# The density, density of states near the Fermi level and volume per atom of crystals that contain silicon

Using SIESTA with PBE, the density, density of states near the Fermi level and volume per atom were calculated for 10 crystals that contain silicon, and the results are gathered in the table. Unlike the other columns, the mean atomic mass comes from the formula alone rather than from the calculations.

| crystal | structure | density (g/cm³) | DOS within 0.2 eV of the Fermi level (states/eV per atom) | volume per atom (Å³) | mean atomic mass (u) |
|---|---|---|---|---|---|
| SiSnC | Cm | 5.1 | 0.180 | 17.323 | 52.94 |
| SiGe2C | Cm | 4.5 | 0.190 | 17.087 | 46.34 |
| VCoNiSi6 | I4mm | 4.5 | 0.325 | 13.908 | 37.45 |
| La2NiSi6 | Amm2 | 4.7 | 0.356 | 19.779 | 56.11 |
| Zr3SiO4 | Imm2 | 5.8 | 0.389 | 13.036 | 45.72 |
| Ni2PtIrSi2 | P3m1 | 11.7 | 0.436 | 13.259 | 93.48 |
| RuSiS4 | Cmmm | 4.0 | 0.437 | 17.654 | 42.90 |
| PdSiAs | half-Heusler | 6.3 | 0.545 | 18.498 | 69.81 |
| TiIrSi2 | P2_1/m | 8.5 | 0.563 | 14.467 | 74.06 |
| MoSi | P2_13 | 7.0 | 0.692 | 14.609 | 62.02 |

Broadly, crystals with a higher mean atomic mass also tend to have a higher density. La2NiSi6 does not fit this tendency: its mean atomic mass is higher than that of Zr3SiO4 (56.11 u against 45.72 u), yet its density is lower (4.7 g/cm³ against 5.8 g/cm³).

La2NiSi6 is the less dense of the two even though its atoms are heavier. The reason is that they take up more room, with a volume per atom of 19.779 Å³ against 13.036 Å³ for Zr3SiO4. Since density is mean atomic mass divided by volume per atom, the extra room more than offsets the heavier atoms. Of all entries, Ni2PtIrSi2 shows the highest density, 11.7 g/cm³, and RuSiS4 the lowest, 4.0 g/cm³.